# Densities of states near the Fermi level for crystals of three elements

Calculations with SCAN in VASP 6.6.1 provided the densities of states near the Fermi level for the 19 crystals of three elements in the following table. Mean atomic masses were obtained from the formulas, not from the calculations.

```
crystal	structure	DOS within 0.2 eV of the Fermi level (states/eV per atom)	mean atomic mass (u)
InNiSb	half-Heusler	0.339	98.42
LiGa2Pt	Heusler	0.237	85.37
ZrRu3C	Pm-3m	0.269	81.29
In5As2N3	I-4m2	0.093	76.60
NiCuRh	I4mm	0.866	75.05
Ga2TeS	P4/mmm	0.305	74.78
TaNbC2	Pmm2	0.777	74.47
TaNiSi2	I4/mmm	0.688	73.95
WGeC2	P-4m2	0.455	70.12
CaFe2As2	I4/mmm	0.406	60.32
Zr2CS	P6_3/mmc	0.194	56.63
Zr5Al2C3	R-3m	0.258	54.61
InPS2	P-6m2	0.317	52.48
ZnNi3N	Pm-3m	0.561	51.09
NiRuSi4	R-3m	0.325	45.35
CoNiSi2	P4/mmm	0.470	43.45
NbVN2	Pmm2	0.110	42.97
AlFe2Si	Heusler	0.659	41.69
MoSiC2	P6_3mc	0.314	37.01
```

Among these crystals, the highest density of states near the Fermi level belongs to NiCuRh, at 0.866 states/eV per atom, and the lowest to In5As2N3, at 0.093 states/eV per atom. Between density of states near the Fermi level and mean atomic mass, the table shows no evident trend. The 6 crystals that contain nickel have a mean density of states near the Fermi level of 0.541 states/eV per atom, while the others average 0.338 states/eV per atom.